### Table of formation energy and maximum atomic spin moment for crystals that contain lutetium

For 17 crystals that contain lutetium, the formation energy and maximum atomic spin moment were calculated with PBEsol in GPAW. The results are listed in the table below. Unlike the calculated properties, the mean atomic mass requires nothing beyond the formula.

```
crystal	structure	formation energy (eV/atom)	max. spin moment of an atom (μB)	mean atomic mass (u)
Lu2TiNbO7	Cm	-3.1570	0.4	54.8
Lu2TiAlO6	I4/m	-3.1276	0.6	52.1
CaLu2CrO6	R-3	-2.8870	1.9	53.8
LuVO3	Imma	-2.8634	1.7	54.8
Sr2LuFeO6	Fm-3m	-2.5307	2.3	50.2
Ba2LuRuO6	Fm-3m	-2.5239	1.8	64.7
CeLuMgGe2	Cmmm	-0.6935	0.4	96.9
CeLu2H9	P-3m1	-0.5695	0.7	41.6
LuFe6Si3Ge3	P-6m2	-0.4823	1.2	62.5
LuFe2B2C	I4/mmm	-0.3972	1.6	53.4
Lu3Mn3Ga2Si	P-6	-0.3483	2.4	95.3
LuCo4B	P6/mmm	-0.3368	1.6	70.3
LuNi5	P6/mmm	-0.3196	0.3	78.1
LuFe2	cubic Laves	-0.1924	1.7	95.6
LuMn6Sn6	P6/mmm	-0.1678	2.2	93.6
LuMnHg2	P4/mmm	-0.0942	3.6	157.8
LuCo3Ag2	P6/mmm	0.1213	1.5	94.6
```

No crystal in the table exceeds the maximum atomic spin moment of LuMnHg2, which is 3.6 μB, and none falls below that of LuNi5, which is 0.3 μB. In this set of crystals, formation energy and maximum atomic spin moment appear to be unrelated. Of the crystals in the table, 3 contain manganese. Their mean maximum atomic spin moment is 2.7 μB, against 1.3 μB for the remaining crystals.